Computed electron affinity, minimum direct gap and ionisation energy of selected films with (11-20) faces that contain arsenic

The electron affinity, minimum direct gap and ionisation energy of 6 films with (11-20) faces that contain arsenic were calculated with PBEsol+D3(BJ), using GPAW 26.7.0, and are collected in the table. The crystal structures had been relaxed beforehand with r2SCAN.

```
crystal           crystal structure    film  electron affinity (eV)  minimum direct gap (eV)  ionisation energy (eV)
In2SbAs(11-20)                  R3m   8.9 Å                    4.05                     0.71                   4.764
Al2SbAs(11-20)                  R3m  10.5 Å                    4.49                     1.02                   5.019
InAs(11-20)                wurtzite  10.7 Å                    4.25                     0.79                   5.029
Ga2AsP(11-20)                   R3m  11.8 Å                    4.07                     1.45                   5.074
Ga2AsN(11-20)                  P3m1   5.4 Å                    4.55                     0.99                   5.117
Al2GaAs2P(11-20)               P3m1   5.9 Å                    5.01                     0.49                   5.423
```

The smallest electron affinity in the table is that of In2SbAs(11-20) (4.05 eV), and the largest electron affinity is that of Al2GaAs2P(11-20) (5.01 eV). A larger electron affinity generally goes with a higher ionisation energy in this set. Al2SbAs(11-20) and Ga2AsP(11-20) run counter to this trend. The electron affinity is 4.49 eV for Al2SbAs(11-20) and 4.07 eV for Ga2AsP(11-20), whereas the ionisation energy is 5.019 eV and 5.074 eV, so that the ionisation energy of Al2SbAs(11-20) is lower despite its larger electron affinity.